# Crystals of two elements: mean nearest-neighbour distance and formation energy

Here, 9 crystals of two elements are listed with their mean nearest-neighbour distance and formation energy. Each value was computed with PET-MAD-S 1.6 in UPET 0.3.1.

| crystal | structure | mean nearest-neighbour distance (Å) | formation energy (eV/atom) |
|---|---|---|---|
| YB4 | P4/mbm | 1.91 | −0.680 |
| VB | rock salt | 2.14 | −0.417 |
| Nb3C2 | P-3m1 | 2.19 | −0.635 |
| SiGe4 | I-4m2 | 2.43 | 0.005 |
| TiW7 | P-4m2 | 2.59 | 0.037 |
| TiPd | CsCl type | 2.73 | −0.466 |
| Cd2Pt | antifluorite | 2.77 | −0.306 |
| PbS | P4_2/mmc | 2.83 | −0.269 |
| MoSn2 | P6_222 | 2.88 | 0.218 |

MoSn2 has a formation energy of 0.218 eV/atom. This is the highest formation energy in the table. YB4 has the lowest formation energy, at −0.680 eV/atom. The formation energy and the mean nearest-neighbour distance seem to rise together. There may be exceptions to this. Comparing SiGe4 and TiPd shows an exception. The formation energy is higher for SiGe4 (0.005 eV/atom) than for TiPd (−0.466 eV/atom). The mean nearest-neighbour distance, however, is smaller for SiGe4 (2.43 Å) than for TiPd (2.73 Å).